Calculated formation energy, effective hole mass, band gap and effective electron mass for crystals of space group P2/c

For 6 crystals of space group P2/c I calculated the formation energy, effective hole mass, band gap and effective electron mass with r2SCAN+D3(BJ), using VASP, and collected the results in the table below.

| crystal | formation energy (eV/atom) | hole mass (mₑ) | band gap (eV) | electron mass (mₑ) |
|---|---|---|---|---|
| H8SeC13 | 0.0123 | 4.47 | 2.48 | 2.254 |
| TeH8C13 | 0.0429 | 2.21 | 2.26 | 6.728 |
| Cu2SO4 | -0.9117 | 1.77 | 1.07 | 0.695 |
| Hg2TeO4 | -0.6604 | 0.74 | 0.77 | 0.224 |
| Cd2SO4 | -1.3447 | 0.55 | 2.05 | 0.368 |
| Hg2SO4 | -1.1035 | 0.51 | 2.32 | 0.381 |

Formation energy and effective hole mass broadly move in the same direction in this set: a higher formation energy tends to come with a larger effective hole mass. TeH8C13 and H8SeC13 go against the trend. The formation energy is higher for TeH8C13 (0.0429 eV/atom versus 0.0123 eV/atom), but the effective hole mass of TeH8C13 (2.21 mₑ) is smaller than that of H8SeC13 (4.47 mₑ).